Calculated densities of states near the Fermi level are given for 17 crystals that contain selenium. The calculations were done with PBE in SIESTA 5.4.2. Relaxation of the structures was done beforehand, with PBE+D3(BJ). The mean atomic mass was not calculated here. It is given by the chemical formula alone.

```
crystal             DOS within 0.2 eV of the Fermi level (states/eV per atom)  mean atomic mass (u)
AlCuBi2Se5 (P3m1)                                                        0.07                100.37
HgPbSeS (P-6m2)                                                          0.16                129.71
HfTeSe (P3m1)                                                            0.20                128.35
TaSnSe4 (P-3m1)                                                          0.34                102.59
ZrVSe2S2 (P-3m1)                                                         0.42                 60.70
Pd2SnTe4Se2 (P3m1)                                                       0.46                111.10
NbMoSe2S2 (P3m1)                                                         0.47                 68.49
NbMoSe2S2 (P-6m2)                                                        0.48                 68.49
HfPd2Te4Se2 (P3m1)                                                       0.49                117.74
VSnSe3S (Pm)                                                             0.51                 73.10
TiPd2Te4Se2 (P3m1)                                                       0.52                103.23
VPd2Te4Se2 (P3m1)                                                        0.60                103.57
NbVSe2S2 (P3m1)                                                          0.61                 60.99
NbPtSe2S2 (P3m1)                                                         0.63                 85.01
Ir2TeSe3 (P3m1)                                                          0.71                124.83
Os2TeSe3 (P3m1)                                                          0.73                124.16
Ru2TeSe3 (P3m1)                                                          0.78                 94.44
```

A clear link between density of states near the Fermi level and mean atomic mass is not seen here. The density of states near the Fermi level ranges from 0.07 states/eV per atom for AlCuBi2Se5 to 0.78 states/eV per atom for Ru2TeSe3.